Computed maximum shift of a host atom, density of states near the Fermi level and outward shift of the neighbours of point defects in crystals that contain molybdenum

The table lists the maximum shift of a host atom, density of states near the Fermi level and outward shift of the neighbours of 6 point defects in crystals that contain molybdenum, which we calculate with PBEsol in VASP 6.6.1.

| crystal | crystal structure | defect | max. shift of a host atom (Å) | DOS within 0.4 eV of the Fermi level (states/eV per atom) | mean outward shift of neighbours (Å) |
|---|---|---|---|---|---|
| NiMoP2 | P6_3/mmc | Ni-on-Mo antisite, cell of 32 atoms | 0.07 | 0.388 | -0.1 |
| Al12Mo | Im-3 | Mo-on-Al antisite, cell of 26 atoms | 0.12 | 0.398 | 0.0 |
| WMo3Si8 | C2/m | Si vacancy (site 4 of 4), cell of 35 atoms | 0.10 | 0.334 | 0.0 |
| TiNbMoSi6 | P2 | Mo-on-Ti antisite, cell of 36 atoms | 0.03 | 0.329 | 0.0 |
| MoP | NiAs type | Mo-on-P antisite, +1% biaxial strain in the (0001) plane, cell of 36 atoms | 0.31 | 0.463 | 0.2 |
| HfMoN2 | P-6m2 | Mo vacancy, cell of 31 atoms | 0.35 | 0.450 | 0.2 |

The largest value of the density of states near the Fermi level belongs to the Mo-on-P antisite in MoP (0.463 states/eV per atom) and the smallest to the Mo-on-Ti antisite in TiNbMoSi6 (0.329 states/eV per atom). Sorting by maximum shift of a host atom, we find that the density of states near the Fermi level mostly rises along with it. A comparison of the Si vacancy in WMo3Si8 and the Ni-on-Mo antisite in NiMoP2 runs against this tendency. The Si vacancy in WMo3Si8 has the larger maximum shift of a host atom of the two (0.10 Å against 0.07 Å), while its density of states near the Fermi level (0.334 states/eV per atom) is lower than that of the Ni-on-Mo antisite in NiMoP2 (0.388 states/eV per atom).